# Films that contain iridium: net spin moment per atom and density of states near the Fermi level

This table lists 7 films that contain iridium. For each one it gives the net spin moment per atom and density of states near the Fermi level. All values were calculated with r2SCAN in VASP. One thing to know: the crystal structures came from an earlier relaxation with PBE.

```
crystal           crystal structure                     film  net moment per atom (μB)  DOS within 0.2 eV of the Fermi level (states/eV per atom)
Co2Ir4P3(111)                     –  10 Å, Co at the surface                      0.36                                                        0.6
AlCo3Ni2Ir2(100)                  –  10 Å, Al at the surface                      0.99                                                        0.9
Co3Ni2PtIr2(100)                  –  10 Å, Pt at the surface                      1.25                                                        0.9
Co3Ni2RhIr2(100)                  –  10 Å, Rh at the surface                      1.28                                                        1.0
Co2NiIr(110)                   Pmmm                    8.4 Å                      1.41                                                        1.1
Co3Ir2(001)                    Immm                   12.9 Å                      1.42                                                        1.1
Co2Ir(11-20)              CdI2 type                    6.6 Å                      1.51                                                        1.0
```

The net spin moment per atom runs from 0.36 μB for Co2Ir4P3(111) up to 1.51 μB for Co2Ir(11-20). Put the net spin moment per atom next to the density of states near the Fermi level. Mostly, when one goes up, so does the other. But look at Co2Ir(11-20) and Co2NiIr(110). Co2Ir(11-20) has the larger net spin moment per atom, 1.51 μB against 1.41 μB. Yet its density of states near the Fermi level is lower: 1.0 states/eV per atom against 1.1 states/eV per atom.